The volume per atom and formation energy of 11 crystals of space group P3m1 were calculated with rev-vdW-DF2 in VASP 6.6.1, and the results are collected in the following table. Of the quantities in the table, the mean atomic mass alone is fixed by the formula and is not a calculated result.

| crystal | mean atomic mass (u) | volume per atom (Å³) | formation energy (eV/atom) |
|---|---|---|---|
| B2CS | 16.4 | 9.779 | -0.112 |
| Zr2Si6Ge3C5 | 39.3 | 14.679 | 0.053 |
| Al3Sb2As3N4 | 50.4 | 16.289 | -0.396 |
| TiW3Se3S5 | 83.0 | 19.168 | -0.895 |
| In5Cu2Ag5 | 103.4 | 19.721 | 0.112 |
| Ta2Mo2Se7S | 94.9 | 20.985 | -0.785 |
| V2Te2SeS | 78.0 | 21.485 | -0.545 |
| TaNbTe2S2 | 98.9 | 23.155 | -0.767 |
| ReSnTe2S2 | 104.0 | 23.222 | -0.076 |
| Sc2MnGeTe5 | 95.1 | 27.692 | -0.665 |
| HfTaSnTe6 | 138.2 | 29.691 | -0.366 |

A comparison of the formation energy and volume per atom columns reveals no consistent trend. No crystal in the table exceeds the formation energy of In5Cu2Ag5 (0.112 eV/atom), and none falls below that of TiW3Se3S5 (-0.895 eV/atom). Averaged over the 3 crystals that contain selenium, the formation energy is -0.742 eV/atom. For the remaining crystals the mean is -0.277 eV/atom.